**Net spin moment per atom and density of states near the Fermi level of crystals that contain manganese, computed values**

Listed here are 10 crystals that contain manganese together with their net spin moment per atom and density of states near the Fermi level, which were computed with r2SCAN using VASP. The calculations start from structures that had already been relaxed with PBE. The mean atomic mass needs no calculation of the crystal and is obtained from the formula alone.

```
crystal	structure	net moment per atom (μB)	DOS within 0.2 eV of the Fermi level (states/eV per atom)	mean atomic mass (u)
Mn2FeSnC	P4/mmm	1.47	0.749	59.29
Mn2As	P4/nmm	1.97	0.682	61.60
Mn2Ni3Pd3	P-4m2	1.36	0.613	75.65
MnCd2Rh	Heusler	1.03	0.589	95.67
CsMn2P2	I4/mmm	0.85	0.589	60.95
Mn3ZnN	Pm-3m	1.89	0.471	48.84
Mn2Al4NiHg	Pmmm	0.71	0.395	59.64
MnAu2	I4/mmm	1.40	0.323	149.63
MnCu3Sb2	P4mm	0.69	0.296	81.52
ScMnAu2O4	P-3m1	0.50	0.216	69.73
```

The net spin moment per atom and the density of states near the Fermi level tend to rise together: where the net spin moment per atom is larger, the density of states near the Fermi level is mostly higher too. Mn3ZnN and Mn2Ni3Pd3 go against this: Mn3ZnN has the larger net spin moment per atom of the two (1.89 μB against 1.36 μB), yet its density of states near the Fermi level is lower (0.471 states/eV per atom against 0.613 states/eV per atom). The comparison of MnAu2 with CsMn2P2 yields an exception too, because the net spin moment per atom of MnAu2 is larger (1.40 μB against 0.85 μB) and yet its density of states near the Fermi level is lower, 0.323 states/eV per atom as opposed to 0.589 states/eV per atom for CsMn2P2. Of all the crystals in the table, Mn2As shows the largest net spin moment per atom (1.97 μB) and ScMnAu2O4 the smallest (0.50 μB).